## Calculated longitudinal speed of sound and shear modulus for crystals that contain arsenic

The table below lists longitudinal speed of sound and shear modulus for 7 crystals that contain arsenic. All values are calculated, using PBE in Quantum ESPRESSO 7.5.

```
crystal              longitudinal speed of sound (km/s)  shear modulus (GPa)
Al2B3As5 (C2)                                     6.620                   72
CaAs2O6 (P-31m)                                   6.730                   62
CdAs2O6 (P-31m)                                   5.993                   56
Al4AsP3 (Cm)                                      7.221                   45
Ga3As2P (P3m1)                                    5.127                   44
AlGaIn2As2P2 (Pmm2)                               4.923                   35
In4AsP3 (P-43m)                                   4.484                   30
```

Longitudinal speed of sound and shear modulus tend to go together. Where the longitudinal speed of sound is higher, the shear modulus is usually higher too. Compare Al4AsP3 with Al2B3As5. Al4AsP3 has a higher longitudinal speed of sound (7.221 km/s against 6.620 km/s). Its shear modulus, though, is lower: 45 GPa against 72 GPa.